For 10 point defects in crystals that contain titanium, density of states near the Fermi level and defect formation energy were calculated with PBE, using Quantum ESPRESSO 7.5. The table gives the results.

| crystal | crystal structure | defect | DOS within 0.4 eV of the Fermi level (states/eV per atom) | defect formation energy (eV) |
|---|---|---|---|---|
| ZrTiC2 | R-3m | Ti vacancy, cell of 27 atoms | 0.29 | 8.82 |
| TiIrO4 | Cmmm | Ti vacancy, cell of 23 atoms | 0.57 | 9.14 |
| Ti2GaAs3 | P-6m2 | As vacancy (6-fold site), cell of 23 atoms | 0.58 | 3.24 |
| TiCoSi | P-62m | Co vacancy, cell of 26 atoms | 0.74 | 2.40 |
| TiMoN2 | P-3m1 | H interstitial, +0.5% biaxial strain in the (0001) plane, cell of 37 atoms | 0.33 | 1.42 |
| HfTi3CN3 | R3m | Ti-on-Hf antisite, cell of 32 atoms | 0.38 | -0.10 |
| Ti2C | Fd-3m | Ti vacancy, cell of 23 atoms | 0.72 | 3.83 |
| Ti3TaN4 | P-3m1 | Ta vacancy, cell of 31 atoms | 0.59 | 2.18 |
| TiAl4Cu | I-4m2 | Cu vacancy, cell of 23 atoms | 0.44 | 1.03 |
| HfTiCN | R3m | N vacancy, cell of 27 atoms | 0.28 | 2.63 |

Across these crystals, density of states near the Fermi level does not follow defect formation energy in any clear way. The density of states near the Fermi level ranges from 0.28 states/eV per atom for the N vacancy in HfTiCN to 0.74 states/eV per atom for the Co vacancy in TiCoSi. Of the crystals listed, 4 contain nitrogen. For them the density of states near the Fermi level averages 0.40 states/eV per atom. The remaining crystals average 0.56 states/eV per atom. The defects are neutral. Their energies refer to atoms exchanged with the pure elements.